Calculated with r2SCAN in the unnamed code, the maximum gap near the Fermi level and substitution energy of 14 lanthanum-doped crystals are collected in the table below.

| crystal | crystal structure | defect | max. gap near the Fermi level (eV) | substitution energy (eV) |
|---|---|---|---|---|
| Mg2Zn3CdO6 | Cm | La-doped, cell of 36 atoms | 1.56 | −0.2 |
| ZrO2 | I4_1/amd | La-doped, cell of 54 atoms | 4.13 | 4.2 |
| CaClF | P6_3/mmc | La-doped, cell of 24 atoms | 5.65 | 1.6 |
| Ba2CaMoO6 | I4/m | La-doped, cell of 30 atoms | 2.43 | −0.6 |
| MgZn2O3 | Pmm2 | La-doped, cell of 48 atoms | 1.78 | 0.1 |
| Y3TaO7 | Cmcm | La-doped, cell of 44 atoms | 4.11 | −0.1 |
| YN | rock salt | La-doped, cell of 54 atoms | 0.58 | 1.4 |
| Ba3P4 | Fdd2 | La-doped, cell of 28 atoms | 0.62 | 0.0 |
| Y2O3 | P-3m1 | La-doped, cell of 45 atoms | 4.64 | 0.6 |
| BaZrO3 | I4/mcm | La-doped, cell of 30 atoms | 3.64 | 4.4 |
| ZrSiC2 | P6_3mc | La-doped, cell of 32 atoms | 0.37 | 3.0 |
| SrSc2O4 | Cmcm | La-doped, cell of 42 atoms | 3.21 | −0.2 |
| ThPdSn | half-Heusler | La-doped, cell of 24 atoms | 0.42 | 0.2 |
| Sc2O3 | C2/m | La-doped, cell of 30 atoms | 4.13 | 1.8 |

La-doped CaClF has the largest maximum gap near the Fermi level, 5.65 eV, while La-doped ZrSiC2 has the smallest, 0.37 eV. No clear link between the substitution energy and the maximum gap near the Fermi level appears in these data. Averaged over the 9 crystals that contain oxygen, the maximum gap near the Fermi level is 3.29 eV, against 1.53 eV for the rest. Defect energies are for neutral defects and for atoms exchanged with the pure elements.